We now look at 13 crystals that contain oxygen. Their band gaps, as given below, come from revTPSS calculations carried out in VASP. Before these calculations, the structures were relaxed with a different method, r2SCAN+rVV10. The mean atomic mass is not a calculated result. It follows directly from the chemical formula.

| crystal | structure | mean atomic mass (u) | band gap (eV) |
|---|---|---|---|
| SnO | P4/nmm | 67.35 | 0.00 |
| PdP6H12O4 | C2/m | 16.02 | 0.00 |
| SnPbO2 | Pmma | 89.48 | 0.30 |
| GeSnO2 | P4mm | 55.83 | 0.54 |
| TaSn2SbO6 | Pmm2 | 63.61 | 0.93 |
| PdAs6H12O4 | C2/m | 27.48 | 1.16 |
| SnO | Cmce | 67.35 | 1.24 |
| ScTaSn2O6 | Pmm2 | 55.93 | 1.52 |
| TaSn2BiO6 | Pmm2 | 72.33 | 1.58 |
| PbO | Pbcm | 111.60 | 2.01 |
| CuCNO | Cm | 26.39 | 2.32 |
| BaO | P4/nmm | 76.66 | 3.54 |
| SrO | P4/nmm | 51.81 | 3.54 |

We find no clear connection between the mean atomic mass and the band gap in these crystals. If we separate out the 7 crystals that contain tin, their band gap averages 0.87 eV. For the rest, the average is 2.09 eV.